For each of 6 point defects in crystals that contain oxygen, the substitution energy and gap between filled and empty levels were calculated with r2SCAN+D3(BJ) using VASP 6.6.1 and are given in the table below.

| crystal | crystal structure | defect | substitution energy (eV) | gap between filled and empty levels (eV) |
|---|---|---|---|---|
| NiO2 | CdI2 type | Co-doped, cell of 54 atoms | −0.4 | 0.7 |
| Te6Br2O11 | Cmcm | Bi-doped, cell of 38 atoms | 0.4 | 0.0 |
| MgSnO2 | Pm | Ga-doped, cell of 24 atoms | 3.6 | 0.0 |
| AsPO4 | Pnma | Si-doped, cell of 48 atoms | 1.0 | 0.8 |
| AgNO2 | Imm2 | Si-doped, cell of 32 atoms | −3.0 | 0.0 |
| HgO | Pnma | P-doped, cell of 32 atoms | 2.0 | 0.6 |

The gap between filled and empty levels does not follow the substitution energy in any clear way here. The energies given are for neutral defects. Atoms added or removed are exchanged with the pure elements.